Films with (110) faces, with calculated density of states near the Fermi level, work function and maximum atomic spin moment

Calculations with r2SCAN in the unnamed plane-wave code gave the density of states near the Fermi level, work function and maximum atomic spin moment of 7 films with (110) faces, which are collected in the table. Structural relaxation had been carried out earlier with PBE, not with the method of these calculations.

| crystal | crystal structure | film | DOS within 0.2 eV of the Fermi level (states/eV per atom) | work function (eV) | max. spin moment of an atom (μB) |
|---|---|---|---|---|---|
| GdScSi2(110) | Amm2 | 8.4 Å | 0.631 | 3.648 | 7.1 |
| Fe5Ni4Pt(110) | Pmmm | 8.4 Å | 0.722 | 4.916 | 3.2 |
| Ga2Fe3Co5(110) | – | 10 Å, Ga at the surface | 0.341 | 4.604 | 3.0 |
| FeCo3B2(110) | Fmm2 | 3.6 Å | 0.412 | 4.304 | 2.9 |
| CoPt(110) | P4/mmm | 9.5 Å | 0.770 | 5.016 | 2.3 |
| Co(110) | fcc | 8.7 Å | 0.884 | 4.557 | 2.1 |
| Ni3Pt(110) | C2/m | 8.8 Å | 0.899 | 4.880 | 1.0 |

A higher density of states near the Fermi level mostly goes together with a smaller maximum atomic spin moment in this table. An exception is found in GdScSi2(110) and Ga2Fe3Co5(110): the density of states near the Fermi level of GdScSi2(110) is higher (0.631 states/eV per atom against 0.341 states/eV per atom), but its maximum atomic spin moment of 7.1 μB is larger than the 3.0 μB of Ga2Fe3Co5(110).